# Electron affinity, band gap and ionisation energy of films that contain oxygen

For 15 films that contain oxygen I ran HSE03 calculations in the unnamed code to get the electron affinity, band gap and ionisation energy. The values are in the table. The crystal structures had been relaxed with PBEsol before these calculations.

| crystal | crystal structure | film | electron affinity (eV) | band gap (eV) | ionisation energy (eV) |
|---|---|---|---|---|---|
| Y2Hf2O7(010) | C2/m | 4.7 Å | 1.68 | 4.238 | 5.92 |
| ZrTiO4(100) | Pmn2_1 | 7.8 Å | 3.01 | 5.251 | 8.26 |
| SiGeO4(010) | Cmmm | 9.2 Å | 4.99 | 3.589 | 8.58 |
| TiO2(110) | P4_2/mnm | 9.7 Å | 5.72 | 2.643 | 8.36 |
| ScZnGaO4(11-20) | R3m | 8.2 Å | 2.81 | 3.938 | 6.74 |
| MgCdO2(10-10) | R-3m | 4.5 Å | 4.58 | 0.215 | 4.79 |
| Li2NbBiO6(11-20) | R-3 | 10.4 Å | 6.03 | 2.028 | 8.06 |
| TaAlO4(001) | C2/m | 6.1 Å | 2.00 | 5.756 | 7.76 |
| SnO2(010) | Pbca | 4.8 Å | 5.56 | 3.701 | 9.26 |
| Ta2O5(010) | Cmmm | 19.5 Å | 4.38 | 2.099 | 6.47 |
| ZnCdO2(11-20) | P3m1 | 10.1 Å | 4.62 | 1.834 | 6.45 |
| KLaTi2O6(100) | I-42m | 8.2 Å | 3.34 | 3.623 | 6.96 |
| YNbO4(100) | P2_1 | 5.1 Å | 3.76 | 3.919 | 7.68 |
| ZrSeO(001) | P2_13 | 8.7 Å | 2.85 | 2.133 | 4.98 |
| Y2Si2O7(110) | C2/m | 5.4 Å | 2.02 | 5.049 | 7.07 |

I see a tendency for the electron affinity to be smaller where the band gap is larger. TiO2(110) and MgCdO2(10-10) do not fit the trend: band gap 2.643 eV against 0.215 eV, yet electron affinity 5.72 eV against 4.58 eV, so the electron affinity of TiO2(110) is larger. TaAlO4(001) has the largest band gap in the table (5.756 eV), and MgCdO2(10-10) has the smallest band gap (0.215 eV). Averaged over the 3 crystals that contain yttrium, the band gap is 4.402 eV. For the rest it is 3.067 eV.